### Calculated net spin moment per atom and degree of spin polarisation near the Fermi level of crystals of three elements

The following 10 crystals of three elements are shown with net spin moment per atom and degree of spin polarisation near the Fermi level. The calculations used r2SCAN and were run in VASP. The structures were not relaxed with the method used here. They were relaxed with PBEsol first. The mean atomic mass comes from the chemical formula, not from the calculations.

\begin{tabular}{lrrrr}
\hline
crystal & structure & net moment per atom (μB) & mean atomic mass (u) & degree of spin polarisation (\%) \\
\hline
Mn3GaN & Pm-3m & 1.7 & 49.71 & 35.89 \\
FeCoNi & P3m1 & 1.7 & 57.82 & 72.75 \\
CsCuCl3 & P6\_3/mmc & 0.2 & 60.56 & 100.00 \\
Fe6CoPd & Amm2 & 2.4 & 62.55 & 38.61 \\
DyMn2Si2 & I4/mmm & 1.8 & 65.71 & 60.28 \\
ZrFe2Ge2 & I4/mmm & 1.0 & 69.63 & 42.81 \\
Co2NiRu2 & R3m & 0.9 & 75.74 & 33.26 \\
CoNi2Pt & R-3m & 0.9 & 92.85 & 72.02 \\
Co2Pd5Pt & Pm & 0.8 & 105.63 & 60.93 \\
Dy2NiIr & Heusler & 2.4 & 143.98 & 86.61 \\
\hline
\end{tabular}

Of these crystals, CsCuCl3 has the highest degree of spin polarisation near the Fermi level, at 100.00 %. Co2NiRu2 has the lowest degree of spin polarisation near the Fermi level, at 33.26 %. The net spin moment per atom and the degree of spin polarisation near the Fermi level show no clear relation here.